## Films with (111) faces compared by work function and density of states near the Fermi level

Each row is one of 17 films with (111) faces, with its calculated work function and density of states near the Fermi level. The method was r2SCAN, and the program was VASP 6.6.1. The structures were relaxed beforehand with PBEsol.

| crystal | crystal structure | film | work function (eV) | DOS within 0.2 eV of the Fermi level (states/eV per atom) |
|---|---|---|---|---|
| Pd(111) | fcc | 9.0 Å | 5.258 | 2.1 |
| HfVIr6(111) | – | 9 Å, V at the surface | 5.064 | 1.1 |
| Ni(111) | fcc | 4.0 Å | 5.005 | 1.2 |
| FePd3(111) | Cu3Au type | 8.8 Å | 4.936 | 0.6 |
| TaRu3(111) | Cu3Au type | 6.7 Å | 4.760 | 1.1 |
| NiSi2(111) | fluorite | 18.7 Å | 4.678 | 0.3 |
| ScIr3(111) | Cu3Au type | 6.7 Å | 4.604 | 0.9 |
| Ta3Cu(111) | Cu3Au type | 4.6 Å | 4.582 | 1.3 |
| HfAl3(111) | Cu3Au type | 11.7 Å | 4.446 | 0.3 |
| W(111) | Pm-3n | 8.4 Å | 4.417 | 0.8 |
| Cr(111) | – | 7 Å, Cr at the surface | 4.230 | 0.8 |
| In2Au(111) | – | 11 Å, In at the surface | 4.189 | 0.4 |
| NbCd3(111) | – | 12 Å, Cd at the surface | 4.104 | 1.0 |
| Nb5Cd9Pb6(111) | – | 12 Å, Pb at the surface | 3.866 | 0.6 |
| Mg3Sc(111) | Cu3Au type | 5.2 Å | 3.857 | 1.2 |
| Ta(111) | bcc | 13.3 Å | 3.739 | 1.2 |
| CaCd3(111) | Cu3Au type | 7.9 Å | 3.369 | 0.5 |

Across these rows, density of states near the Fermi level and work function vary without a clear pattern. The 3 crystals that contain cadmium have a mean work function of 3.780 eV. The others average 4.555 eV. At the top for work function stands Pd(111), with 5.258 eV. At the bottom stands CaCd3(111), with 3.369 eV.